# Table of lattice parameter a and band gap for crystals of space group P6_222

This table gives lattice parameter a and band gap for 9 crystals of space group P6_222. Calculations done in GPAW at the r2SCAN level.

<table>
<tr><th>crystal</th><th>a (Å)</th><th>band gap (eV)</th></tr>
<tr><td>CrSi2</td><td>4.37</td><td>0.571</td></tr>
<tr><td>MoSi2</td><td>4.59</td><td>0.157</td></tr>
<tr><td>TaSi2</td><td>4.79</td><td>0.000</td></tr>
<tr><td>NbSi2</td><td>4.80</td><td>0.000</td></tr>
<tr><td>TaGe2</td><td>4.97</td><td>0.000</td></tr>
<tr><td>NbGe2</td><td>4.97</td><td>0.000</td></tr>
<tr><td>Mg2Cu</td><td>5.23</td><td>0.000</td></tr>
<tr><td>Mg2Pt</td><td>5.44</td><td>0.000</td></tr>
<tr><td>TiO2</td><td>5.71</td><td>3.903</td></tr>
</table>

In this table, lattice parameter a does not track band gap in any visible way. Of these crystals, 4 contain silicon. Their lattice parameters a average 4.64 Å, against 5.26 Å for the others.